# Minimum direct gap, ionisation energy, mean nearest-neighbour distance and surface energy of films that contain carbon: calculated values

For 10 films that contain carbon, the minimum direct gap, ionisation energy, mean nearest-neighbour distance and surface energy given here were obtained from calculations with PBEsol, performed in GPAW 26.7.0.

\begin{tabular}{lrrrrrr}
\hline
crystal & crystal structure & film & minimum direct gap (eV) & ionisation energy (eV) & mean nearest-neighbour distance (Å) & surface energy (J/m²) \\
\hline
RbC2N3(010) & Pbcm & 9.8 Å & 4.4 & 6.212 & 1.484 & 0.092 \\
GeC5(11-20) & P3m1 & 8.3 Å & 0.7 & 4.871 & 1.569 & 0.583 \\
Si3Ge4C(010) & Cm & 3.8 Å & 0.6 & 4.949 & 2.102 & 0.742 \\
Si3C(11-20) & P3m1 & 6.7 Å & 0.5 & 4.737 & 1.977 & 0.801 \\
Nb2SeCO2(100) & P2\_1 & 5.4 Å & 1.2 & 5.229 & 1.970 & 0.816 \\
Si2GeC(100) & Pmn2\_1 & 6.6 Å & 0.7 & 4.988 & 1.980 & 0.860 \\
Ga2CS(11-20) & R3m & 10.5 Å & 1.0 & 5.101 & 2.064 & 1.109 \\
HfC(110) & zinc blende & 3.5 Å & 0.7 & 3.836 & 2.060 & 2.095 \\
TiSiC2(11-20) & P6\_3mc & 8.1 Å & 0.6 & 4.335 & 1.883 & 2.165 \\
WSiC2(11-20) & P3m1 & 4.6 Å & 0.3 & 4.890 & 1.867 & 2.237 \\
\hline
\end{tabular}

Among the crystals in the table, Si3Ge4C(010) has the largest mean nearest-neighbour distance, at 2.102 Å, and RbC2N3(010) has the smallest mean nearest-neighbour distance, at 1.484 Å. In the present set, the mean nearest-neighbour distance offers no clear indication of the surface energy.